Films that contain oxygen, band gap and mean nearest-neighbour distance

For 12 films that contain oxygen I calculated the band gap and mean nearest-neighbour distance with PBEsol, running the calculations in VASP 6.6.1. The table lists the results.

| crystal | crystal structure | film | band gap (eV) | mean nearest-neighbour distance (Å) |
|---|---|---|---|---|
| IrO2(001) | rutile | 4.7 Å | 0.000 | 1.91 |
| MnO(001) | rock salt | 10.8 Å | 0.000 | 2.17 |
| RuPbO4(100) | P-42_1m | 9.5 Å | 0.000 | 1.92 |
| Mg3ZnCdO5(100) | – | 9 Å, Cd at the surface | 0.000 | 2.05 |
| La2Si3N4O3(100) | P-42_1m | 11.7 Å | 1.889 | 1.77 |
| PtO(101) | P4_2/mmc | 5.3 Å | 0.000 | 1.89 |
| Mg2ZnSnO4(110) | – | 8 Å, Sn at the surface | 1.816 | 2.10 |
| Ta2O5(110) | Cmmm | 7.3 Å | 2.706 | 1.89 |
| BeO(11-20) | wurtzite | 6.7 Å | 5.861 | 1.58 |
| In2O3(0001) | R-3c | 7.3 Å | 1.603 | 2.07 |
| TiO2(001) | P2_1/c | 9.9 Å | 2.735 | 1.84 |
| NbGaO4(110) | C2/m | 10.8 Å | 3.381 | 1.87 |

On the whole, a larger mean nearest-neighbour distance goes with a smaller band gap in this table. Against this tendency, the band gap of Mg2ZnSnO4(110) (1.816 eV) is larger than that of IrO2(001) (0.000 eV), although Mg2ZnSnO4(110) has a larger mean nearest-neighbour distance (2.10 Å against 1.91 Å). I find the largest mean nearest-neighbour distance for MnO(001) (2.17 Å) and the smallest mean nearest-neighbour distance for BeO(11-20) (1.58 Å).